Here are 8 crystals of space group Pmm2 together with their density of states near the Fermi level and Fermi velocity. These values are calculated, not measured: the method is MS2, and the program is VASP. A relaxation with PBE provided the crystal structures for these calculations. One column is different: the mean atomic mass is simply taken from the formula of each crystal.

```
crystal,mean atomic mass (u),DOS within 0.2 eV of the Fermi level (states/eV per atom),mean Fermi velocity (×10⁵ m/s)
SiSnPbC,92,0.3,8.606
SnGeSiC,58,0.3,7.692
CoPtSiGe,89,0.2,5.137
CoIrSiGe,88,0.4,4.172
RuWCN,78,0.6,3.815
CoNiSiGe,55,0.5,3.499
HfSiSnC,84,0.7,3.287
Ti2BrN,47,0.5,2.354
```

- Reading down the Fermi velocity column, SiSnPbC has the highest value at 8.606 ×10⁵ m/s, and Ti2BrN has the lowest at 2.354 ×10⁵ m/s.
- In most rows, the density of states near the Fermi level is lower when the Fermi velocity is higher. This is a tendency rather than a strict rule.
- A departure from this is found for SiSnPbC and CoPtSiGe. Although the Fermi velocity of SiSnPbC is higher (8.606 ×10⁵ m/s versus 5.137 ×10⁵ m/s), its density of states near the Fermi level is higher (0.3 states/eV per atom versus 0.2 states/eV per atom).
- If we pick out the 3 crystals that contain tin, their mean Fermi velocity is 6.528 ×10⁵ m/s, compared with 3.795 ×10⁵ m/s for the remaining ones.